## Calculated band gap and volume per atom of crystals of two elements

The following table lists 6 crystals of two elements together with their band gap and volume per atom, values that were obtained from WC calculations carried out in SIESTA.

| crystal | band gap (eV) | volume per atom (Å³) |
|---|---|---|
| NaBr (rock salt) | 4.194 | 26.43 |
| SrAl4 (I4/mmm) | 0.000 | 21.86 |
| SiGe (R-3m) | 0.414 | 21.71 |
| Si7Ge (P3m1) | 0.310 | 20.62 |
| MgRu (P4/mmm) | 0.000 | 15.30 |
| WO3 (P6/mmm) | 0.459 | 15.11 |

The volume per atom offers little guidance as to the band gap here, since the two show no clear connection across the table. Measured band gaps are, as a rule, larger than those calculated with WC.